Crystals of space group C2 that contain oxygen and their calculated band gaps

For 10 crystals of space group C2 that contain oxygen, the band gaps were obtained from LDA calculations carried out in VASP, and the results are compiled below. Structural relaxation was performed separately, using r2SCAN, before the properties were computed. The mean atomic mass column is determined by the formula of each crystal, not by the calculations. Smaller band gaps than measured are usually obtained with LDA.

```
crystal       mean atomic mass (u)  band gap (eV)
GeC3O8                        19.7           4.26
Li4TiCO6                      15.3           4.09
Si2SnO6                       30.1           3.32
Y2ScCu2AgO6                   46.1           2.44
Cs2BiSbO4                     82.6           2.21
K2BiSbO4                      59.1           1.67
GaInCu2W4O16                  54.3           0.78
CaFe2Si4O12                   24.0           0.42
CaMn2Si4O12                   23.9           0.21
CaCo2Si4O12                   24.3           0.00
```

With 4.26 eV, the band gap of GeC3O8 is the largest in the set. The smallest band gap, 0.00 eV, is calculated for CaCo2Si4O12. The mean atomic masses are not ordered in any evident manner by the band gaps. For the 3 crystals that contain calcium, the band gap averages 0.21 eV, against 2.68 eV for all other entries.